Each row of the table is one of 8 point defects in crystals that contain rhenium, and the columns give its defect formation energy and maximum shift of a host atom. The numbers were calculated in MACE with MACE-MPA-0.

| crystal | crystal structure | defect | defect formation energy (eV) | max. shift of a host atom (Å) |
|---|---|---|---|---|
| ReMoTe2S2 | Imm2 | Mo vacancy, cell of 23 atoms | 2.82 | 0.15 |
| Re2N | P6_3/mmc | N interstitial, cell of 25 atoms | 2.41 | 0.09 |
| ReTcO6 | P4/mmm | Re-on-Tc antisite, cell of 32 atoms | −1.28 | 0.02 |
| La2ReO5 | P4/n | O vacancy (site 3 of 4), cell of 31 atoms | 4.51 | 0.19 |
| IrRe3 | I4/mmm | Ir-on-Re antisite (site 1 of 2), cell of 32 atoms | 0.09 | 0.02 |
| VReB4 | P-6m2 | B vacancy (site 1 of 2), cell of 23 atoms | 2.12 | 0.12 |
| ReB2 | P6_3/mmc | O interstitial, cell of 25 atoms | 3.53 | 0.44 |
| Be4GaRe | F-43m | H interstitial, cell of 25 atoms | 0.31 | 0.14 |

As a rule, the maximum shift of a host atom is larger where the defect formation energy is higher. This is a tendency, not a strict law. The N interstitial in Re2N and the H interstitial in Be4GaRe go against this tendency. The N interstitial in Re2N has the higher defect formation energy of the two (2.41 eV against 0.31 eV), yet its maximum shift of a host atom (0.09 Å) is smaller than that of the H interstitial in Be4GaRe (0.14 Å).

Each defect is neutral. Its energy is for atoms taken from or returned to the pure elements.